**Calculated formation energy, density and mean nearest-neighbour distance of crystals that contain lanthanum**

Here we collect calculated formation energy, density and mean nearest-neighbour distance for 13 crystals that contain lanthanum. The calculations used MACE-MPA-0 and were run in MACE 0.3.16.

```
crystal               formation energy (eV/atom)  density (g/cm³)  mean nearest-neighbour distance (Å)
LaNi2As2 (I4/mmm)                        -0.8435            7.760                                2.547
LaNbO4 (Cmmm)                            -3.0333            5.400                                2.076
LaMnCu (Imma)                             0.0465            7.531                                2.862
LaBi3O8 (Cm)                             -1.6190            7.990                                2.160
La3YO6 (P3m1)                            -3.5919            6.291                                2.391
LaOs4P12 (Im-3)                          -0.6369            7.898                                2.373
Ba3La2Bi3 (P-4m2)                        -0.6093            6.349                                3.505
LaRhSi (P2_13)                           -0.9897            6.693                                2.616
LaScAlBiO6 (P4_2/m)                      -2.9216            7.002                                2.047
LaScO3 (P-3m1)                           -3.4675            5.520                                2.245
LaAl2BiO6 (P4_2/mcm)                     -2.8240            7.399                                2.041
KLaTiO4 (P4/nmm)                         -3.1537            4.702                                2.128
CaLaAlO4 (I4mm)                          -3.3463            5.209                                2.061
```

The density and the formation energy tend to go together in this table: a higher density usually comes with a higher formation energy. Compare LaBi3O8 with Ba3La2Bi3. Although LaBi3O8 has the higher density (7.990 g/cm³ versus 6.349 g/cm³), its formation energy of -1.6190 eV/atom is lower than the -0.6093 eV/atom of Ba3La2Bi3. The same kind of deviation appears when La3YO6 is compared with KLaTiO4. The density is higher for La3YO6 than for KLaTiO4, at 6.291 g/cm³ and 4.702 g/cm³ respectively, whereas the formation energy is lower for La3YO6 than for KLaTiO4, at -3.5919 eV/atom against -3.1537 eV/atom. LaBi3O8 has the highest density in the table (7.990 g/cm³), and KLaTiO4 the lowest (4.702 g/cm³).